### Sheets that contain selenium: mean nearest-neighbour distance, effective hole mass and layer spacing

6 sheets that contain selenium, mean nearest-neighbour distance, effective hole mass and layer spacing. All values calculated with rev-vdW-DF2 in Quantum ESPRESSO 7.5.

| crystal | form | mean nearest-neighbour distance (Å) | hole mass (mₑ) | layer spacing (Å) |
|---|---|---|---|---|
| Bi2Se3 | 3 layers | 2.92 | 4.442 | 9.6497 |
| AgBiP2Se6 | 2 layers | 2.35 | 1.181 | 6.7259 |
| CdPSe3 | 2 layers | 2.34 | 0.570 | 6.7123 |
| MoSe2 | 2 layers | 2.54 | 1.608 | 6.5560 |
| PtSnSe2S2 | 3 layers | 2.48 | 0.768 | 5.6476 |
| GeSnSe2 | 3 layers | 2.64 | 0.253 | 5.6386 |

The effective hole mass of Bi2Se3, 4.442 mₑ, is the largest in the table. That of GeSnSe2, 0.253 mₑ, is the smallest. Crystals with a larger layer spacing mostly have a larger effective hole mass as well. Against the tendency: layer spacing 6.7259 Å for AgBiP2Se6 and 6.5560 Å for MoSe2, effective hole mass 1.181 mₑ and 1.608 mₑ. The effective hole mass of AgBiP2Se6 is thus smaller despite its larger layer spacing.